### Calculated distance to the site's neighbours and change in volume per atom of point defects in crystals that contain carbon

We calculated the distance to the site's neighbours and change in volume per atom of 9 point defects in crystals that contain carbon. The method was PBEsol, and the program was VASP. The results are in the table.

| crystal | crystal structure | defect | mean distance to neighbours (Å) | change in volume (%) |
|---|---|---|---|---|
| CaC2 | C2/c | 25% N | 1.22 | -5.66 |
| Ta3SiC4 | P-43m | 16.7% Ga | 2.06 | -0.94 |
| Ti2Ta2NbC5 | R3m | 20% N | 2.22 | -0.83 |
| HfC | I4/mmm | 6.25% N, +1% biaxial strain in the (001) plane | 2.32 | -0.17 |
| ZrTa3C4 | Pm-3m | B-doped, cell of 32 atoms | 2.26 | 0.51 |
| Si2C3 | R-3m | 5.56% B | 1.89 | 1.23 |
| Si4GeC5 | P3m1 | In-doped, cell of 40 atoms | 2.12 | 1.65 |
| Zr3Ta4C7 | C2/m | 7.14% P | 2.44 | 3.17 |
| ZrNb3C4 | R-3m | 25% P | 2.61 | 10.41 |

The largest change in volume per atom belonged to ZrNb3C4 with 25% P. It came to 10.41 %. The smallest belonged to CaC2 with 25% N, at -5.66 %. A larger distance to the site's neighbours generally went with a larger change in volume per atom. This was a tendency, not a strict rule. The tendency failed for Ti2Ta2NbC5 with 20% N and Si2C3 with 5.56% B. Ti2Ta2NbC5 with 20% N had a larger distance to the site's neighbours (2.22 Å against 1.89 Å). But its change in volume per atom of -0.83 % was smaller than the 1.23 % of Si2C3 with 5.56% B.